We calculated the band gaps for 10 crystals that contain yttrium with r2SCAN in GPAW. The results are given in the table. The structures used here had first been relaxed with a different method, LDA. The mean atomic mass in the table was not a result of the calculations but followed directly from the formula.

| crystal | structure | band gap (eV) | mean atomic mass (u) |
|---|---|---|---|
| YInAu4 | F-43m | 0.00 | 165 |
| YScSi2O7 | C2 | 5.49 | 27 |
| YB4 | P4/mbm | 0.00 | 26 |
| YTi2Ga4 | I4/mmm | 0.00 | 66 |
| La2YNbO7 | Ama2 | 3.38 | 52 |
| LaYO3 | P3m1 | 4.56 | 55 |
| YScAlN3 | P3m1 | 0.68 | 34 |
| Y2ScAlGaIn3N8 | Cm | 1.75 | 48 |
| YScIn2N4 | P2/m | 2.35 | 52 |
| YScN2 | Pmmn | 0.39 | 40 |

Comparing the columns for band gap and mean atomic mass revealed no clear tendency in either direction. The 3 crystals that contain oxygen had a mean band gap of 4.48 eV, against 0.74 eV for the rest.